Listed here are 6 point defects in crystals that contain sulfur together with their maximum atomic spin moment and maximum gap near the Fermi level. The calculations used PBE+D3(BJ) as implemented in VASP. Before these calculations, all structures had been relaxed with r2SCAN.

| crystal | crystal structure | defect | max. spin moment of an atom (μB) | max. gap near the Fermi level (eV) |
|---|---|---|---|---|
| MgS | rock salt | Mg vacancy, cell of 53 atoms | 0.002 | 2.847 |
| CsCSN | Pnma | 25% Sb | 0.306 | 2.457 |
| LiHS | Pmc2_1 | Sb-doped, cell of 24 atoms | 0.308 | 1.958 |
| MgCdS2 | P3m1 | P-doped, cell of 36 atoms | 0.220 | 1.556 |
| NaS | P6_3/mmc | S-on-Na antisite (site 2 of 2), cell of 32 atoms | 0.187 | 0.875 |
| MgZnCd2TeS3 | Pm | Tl-doped, cell of 32 atoms | 0.176 | 0.487 |

Maximum gap near the Fermi level does not follow maximum atomic spin moment in any clear way here. Of all entries, the Mg vacancy in MgS has the largest maximum gap near the Fermi level (2.847 eV) and Tl-doped MgZnCd2TeS3 the smallest (0.487 eV).